We calculated the band gap and density of 9 crystals that contain aluminium with LDA, using SIESTA, and collected the results in the table below.

```json
[
  {"crystal": "KAlC2O6", "structure": "R-3", "band gap (eV)": 4.50, "density (g/cm³)": 2.86},
  {"crystal": "RbAlC2O6", "structure": "R-3", "band gap (eV)": 4.49, "density (g/cm³)": 3.33},
  {"crystal": "MgAlInO4", "structure": "R3m", "band gap (eV)": 2.70, "density (g/cm³)": 4.97},
  {"crystal": "Al6As5P", "structure": "P3m1", "band gap (eV)": 1.33, "density (g/cm³)": 3.53},
  {"crystal": "Al4As3P", "structure": "R3m", "band gap (eV)": 1.31, "density (g/cm³)": 3.42},
  {"crystal": "AlGaCu2Te4", "structure": "I-4", "band gap (eV)": 0.78, "density (g/cm³)": 5.71},
  {"crystal": "Ti3AlN4", "structure": "Pm-3m", "band gap (eV)": 0.00, "density (g/cm³)": 5.23},
  {"crystal": "AlCuRh2", "structure": "P4/mmm", "band gap (eV)": 0.00, "density (g/cm³)": 9.82},
  {"crystal": "AlCuSb4Te8", "structure": "C2/m", "band gap (eV)": 0.00, "density (g/cm³)": 6.78}
]
```

The density ranged from 2.86 g/cm³ for KAlC2O6 to 9.82 g/cm³ for AlCuRh2. A larger band gap was, as a rule, accompanied by a lower density. Against this tendency, the band gap of MgAlInO4 (2.70 eV) exceeded that of Al4As3P (1.31 eV), while the density of MgAlInO4, at 4.97 g/cm³, was higher than that of Al4As3P, at 3.42 g/cm³. Averaged over the 3 crystals that contain copper, the density was 7.44 g/cm³. The remaining crystals averaged 3.89 g/cm³.

It should be kept in mind that such calculations did not determine whether each of these crystals can be made, as some are purely hypothetical.